# Effective electron masses in crystals of space group P4mm that contain oxygen

Here we compare effective electron masses for 13 crystals of space group P4mm that contain oxygen. The values come from calculations with r2SCAN, run in VASP. Structure relaxation was done separately, with PBEsol. The formula fixes the mean atomic mass. It is not an output of the calculations.

```
crystal     mean atomic mass (u)  electron mass (mₑ)
ZrTiPb2O6                   64.9               0.896
Sr2HfTiO6                   49.8               0.702
Ba2HfTiO6                   59.7               0.699
CaZrO3                      35.9               0.680
Ba2SrTi3O9                  43.3               0.637
SrZrO3                      45.4               0.609
TiSnPb2O6                   67.7               0.527
Ba2TiPbO6                   62.6               0.423
ZrSnPb2O6                   72.0               0.358
HfSnPb2O6                   80.8               0.345
PbZrO3                      69.3               0.333
ZrHfPb2O6                   78.0               0.326
SnPbO3                      74.8               0.278
```

At the top of the range is ZrTiPb2O6, with the largest effective electron mass: 0.896 mₑ. At the bottom is SnPbO3, with 0.278 mₑ. In most cases, the mean atomic mass is lower when the effective electron mass is larger. This is a tendency, not a law. Not every crystal fits. ZrTiPb2O6 has a larger effective electron mass than Ba2SrTi3O9 (0.896 mₑ against 0.637 mₑ), but a higher mean atomic mass (64.9 u against 43.3 u). Look also at Sr2HfTiO6 and CaZrO3. With 0.702 mₑ, Sr2HfTiO6 has the larger effective electron mass of the two, while CaZrO3 has 0.680 mₑ. In mean atomic mass, though, Sr2HfTiO6 comes out higher, with 49.8 u against 35.9 u for CaZrO3. A mean effective electron mass of 0.436 mₑ holds for the 8 crystals that contain lead. The remaining crystals average 0.665 mₑ. Consider the series TiSnPb2O6 0.527 mₑ, ZrSnPb2O6 0.358 mₑ, HfSnPb2O6 0.345 mₑ. One element moves down a group, and the effective electron mass decreases each time.